# Results for point defects in crystals that contain silicon: gap between filled and empty levels and defect formation energy

We calculate gap between filled and empty levels and defect formation energy for 10 point defects in crystals that contain silicon with PBEsol, running VASP, and list the results below.

```
crystal	crystal structure	defect	gap between filled and empty levels (eV)	defect formation energy (eV)
SiGeO4	Cmmm	Ge-on-Si antisite, cell of 24 atoms	2.806	3.099
SiGeSn2O8	C2	O vacancy (site 3 of 4), cell of 23 atoms	2.721	3.397
Na2Si2Se5	Cmcm	Si vacancy (site 1 of 2), cell of 35 atoms	1.162	2.943
Si3Ge3Sn2	Cm	Ge-on-Si antisite (next to 3 Ge and 1 Sn), cell of 32 atoms	0.122	-0.094
Si3Ge4Sn3	Cm	Sn-on-Ge antisite (next to 2 Ge, 1 Si and 1 Sn), cell of 30 atoms	0.095	0.137
Hf3Si3N8	R3	Cu interstitial, cell of 29 atoms	0.000	3.344
HfSi4GeN8	I-4	H interstitial, cell of 29 atoms	0.000	1.255
Si5Ge3	Pm	Si interstitial, cell of 33 atoms	0.000	3.186
Si2Ge2SnC	P3m1	Si-on-Ge antisite (next to 4 Si), cell of 24 atoms	0.000	-0.041
Si3Ge5	Pmm2	Si interstitial, cell of 33 atoms	0.000	3.404
```

The defect formation energy does not follow the gap between filled and empty levels in any clear way here. For the defect formation energy, the Si interstitial in Si3Ge5 leads the table with 3.404 eV, and the Ge-on-Si antisite in Si3Ge3Sn2 comes last with −0.094 eV. Each defect is neutral, and its energy counts atoms exchanged with the pure elements.